Crystals of space group Cmm2 and their computed formation energy, mean nearest-neighbour distance and density

These are my PBEsol results from VASP 6.6.1 for 9 crystals of space group Cmm2, listing the formation energy, mean nearest-neighbour distance and density of each.

```
crystal      formation energy (eV/atom)  mean nearest-neighbour distance (Å)  density (g/cm³)
CaLaBi                           -0.735                               3.2090             6.59
Pd5Pt3                           -0.021                               2.7429            15.80
AlIn3Sb2As2                      -0.138                               2.6088             5.31
Hf2TiNbSe8                       -0.982                               2.5183             6.56
Al5Cu4Ir3                        -0.159                               2.4164             9.85
Hf2TiNbS8                        -1.268                               2.3981             5.04
Sc5In3N8                         -1.214                               2.2274             6.03
Ba3HfTi2O9                       -3.308                               2.1119             6.88
Hf2TiNbO8                        -3.236                               2.0068             7.39
```

The formation energy ranges from -3.308 eV/atom for Ba3HfTi2O9 up to -0.021 eV/atom for Pd5Pt3. In general, the formation energy and the mean nearest-neighbour distance go up together here. Where the formation energy is higher, the mean nearest-neighbour distance tends to be larger too. It doesn't hold for every pair. For AlIn3Sb2As2 I get a formation energy of -0.138 eV/atom and a mean nearest-neighbour distance of 2.6088 Å, for CaLaBi a formation energy of -0.735 eV/atom and a mean nearest-neighbour distance of 3.2090 Å, so AlIn3Sb2As2 has the higher formation energy but its mean nearest-neighbour distance is smaller. The mean formation energy is -2.199 eV/atom among the 4 crystals that contain hafnium, against -0.453 eV/atom among those that don't.